**Results for crystals of space group Fm-3m that contain oxygen: Debye temperature, lattice parameter a and Young's modulus**

I ran MACE-MPA-0 calculations in MACE 0.3.16 for 9 crystals of space group Fm-3m that contain oxygen, and the table gives the resulting Debye temperature, lattice parameter a and Young's modulus.

```
crystal,elastic Debye temperature (K),a (Å),Young's modulus (GPa)
HfRuPb2O6,356.72,8.15,167.18
K2NbSbO6,655.34,8.06,262.31
BaSrZr2O6,529.97,8.45,218.80
HfNbPb2O6,334.38,8.27,144.83
Sr2SnPbO6,328.71,8.41,106.93
K2TaVO6,634.63,7.88,267.96
Ba2LiBrO6,386.82,8.16,110.78
Sr2OsGeO6,472.21,7.88,200.54
Ba6GeSnO2,216.55,10.89,59.01
```

A mean lattice parameter a of 9.17 Å is found for the 3 crystals that contain barium, compared with 8.11 Å for the remainder. The Young's modulus and the lattice parameter a broadly move in opposite directions. Crystals with a higher Young's modulus mostly have a smaller lattice parameter a. Compare BaSrZr2O6 with Ba2LiBrO6. The Young's modulus is 218.80 GPa for BaSrZr2O6 and 110.78 GPa for Ba2LiBrO6, so it is higher for BaSrZr2O6, yet the lattice parameter a of BaSrZr2O6, 8.45 Å, is larger than the 8.16 Å of Ba2LiBrO6.